Density of states near the Fermi level and work function of films with (111) faces

Using the unnamed code at the PBEsol level, we have calculated the density of states near the Fermi level and work function of 10 films with (111) faces, and the table below sets them side by side.

```
crystal         crystal structure                     film  DOS within 0.2 eV of the Fermi level (states/eV per atom)  work function (eV)
Th3Na(111)             Cu3Au type                    8.6 Å                                                        1.9               3.570
Mg2Sc6O(111)                Fm-3m                   15.6 Å                                                        1.1               3.870
Nb5Zn6Cd9(111)                  –  12 Å, Zn at the surface                                                        0.8               3.904
Ti2Pt3Ir3(111)                  –   9 Å, Ir at the surface                                                        0.8               5.321
ScAl3(111)             Cu3Au type                    7.1 Å                                                        0.6               4.277
YSn3(111)              Cu3Au type                    5.4 Å                                                        0.6               4.029
TiGa3(111)             Cu3Au type                    6.8 Å                                                        0.6               4.515
IrSn2(111)               fluorite                    7.3 Å                                                        0.5               4.437
Cu(111)                       fcc                   10.3 Å                                                        0.3               4.999
Ag(111)                         –  12 Å, Ag at the surface                                                        0.3               4.650
```

We can see a general tendency here: where the density of states near the Fermi level is higher, the work function is mostly smaller. Looking closely, Ti2Pt3Ir3(111) and IrSn2(111) do not fit the pattern. The density of states near the Fermi level is 0.8 states/eV per atom for Ti2Pt3Ir3(111) and 0.5 states/eV per atom for IrSn2(111), while the work function is 5.321 eV for Ti2Pt3Ir3(111) and 4.437 eV for IrSn2(111), so the work function of Ti2Pt3Ir3(111) is larger.